### Mean nearest-neighbour distance, formation energy, band gap and density of crystals of space group I-4m2

The 9 crystals of space group I-4m2 in the table are listed with their mean nearest-neighbour distance, formation energy, band gap and density. These were obtained from calculations with AM05 in Quantum ESPRESSO.

```
crystal   mean nearest-neighbour distance (Å)  formation energy (eV/atom)  band gap (eV)  density (g/cm³)
ScTaO4                                 1.9921                      -3.147           2.71              6.1
YTaO4                                  2.0137                      -3.159           2.55              6.3
TaAlO4                                 1.9411                      -2.807           2.33              6.5
CaZn2O3                                2.0293                      -1.793           1.50              4.5
MgZn2O3                                1.9750                      -1.761           1.41              4.7
B3PN2                                  1.6685                      -0.543           1.08              3.3
In2BP3                                 2.3071                       0.060           0.22              4.6
In3AsP2                                2.5701                      -0.208           0.21              5.0
In3Sb2As                               2.7491                      -0.117           0.00              5.6
```

The highest formation energy belongs to In2BP3 (0.060 eV/atom), the lowest formation energy to YTaO4 (-3.159 eV/atom). In most cases, a crystal whose band gap is larger has a lower formation energy. Compare ScTaO4 with YTaO4: the band gap is 2.71 eV and 2.55 eV, so ScTaO4 has the larger band gap. The formation energy of ScTaO4 (-3.147 eV/atom) is nevertheless higher than that of YTaO4 (-3.159 eV/atom).